Change in volume per atom and distance to the site's neighbours across a set of point defects in crystals that contain antimony

Below are the change in volume per atom and distance to the site's neighbours of 19 point defects in crystals that contain antimony. All values come from calculations with r2SCAN in the unnamed plane-wave code.

| crystal | crystal structure | defect | change in volume (%) | mean distance to neighbours (Å) |
|---|---|---|---|---|
| BaSrCa2Sb2O | I4mm | As-doped, cell of 35 atoms | 4.114 | 2.758 |
| GaSb | zinc blende | Te-doped, cell of 32 atoms | 3.868 | 3.001 |
| ScPdSb | half-Heusler | Sr-doped, cell of 24 atoms | 3.109 | 2.905 |
| In4SbAs2P | Amm2 | 25% Sn | 2.498 | 2.763 |
| La2Zn2SbAsO2 | P4mm | In-doped, cell of 32 atoms | 1.682 | 2.913 |
| Zn2Sn2SbAs3 | C2 | Cd-doped, cell of 32 atoms | 1.433 | 2.660 |
| NaScBi2Sb2 | Amm2 | 10% Pb | 1.233 | 3.412 |
| CoSbS | P2_13 | Cl-doped, cell of 48 atoms | 0.647 | 2.481 |
| Ga4SnSb2Te | I-42m | Bi-doped, cell of 32 atoms | 0.112 | 2.739 |
| Ca3Ag3SbAs2 | P-62m | Zn-doped, cell of 54 atoms | 0.070 | 3.174 |
| Sr2ZnSb2 | Ibam | Te-doped, cell of 30 atoms | 0.049 | 2.951 |
| In7SbAs6 | R3m | 4.76% Hg | -0.195 | 2.652 |
| Zn2Sn2Sb3As | C2 | In-doped, cell of 32 atoms | -0.319 | 2.775 |
| Ga2SbAs | P-4m2 | Zn-doped, cell of 32 atoms | -0.397 | 2.530 |
| GaInSbAs | Pmm2 | Zn-doped, cell of 32 atoms | -0.468 | 2.564 |
| Ga4GeSb2Se | I-42m | S-doped, cell of 40 atoms | -0.719 | 2.500 |
| Sr2Ca2BiSbO | I4mm | P-doped, cell of 35 atoms | -1.932 | 3.260 |
| InSb | zinc blende | Ru-doped, cell of 32 atoms | -2.018 | 2.565 |
| Mg6CuSb | Amm2 | 16.7% Cd | -2.592 | 3.098 |

Between the distance to the site's neighbours and the change in volume per atom, no clear relation can be seen in these results. The largest distance to the site's neighbours in the table belongs to NaScBi2Sb2 with 10% Pb (3.412 Å), the smallest to Cl-doped CoSbS (2.481 Å).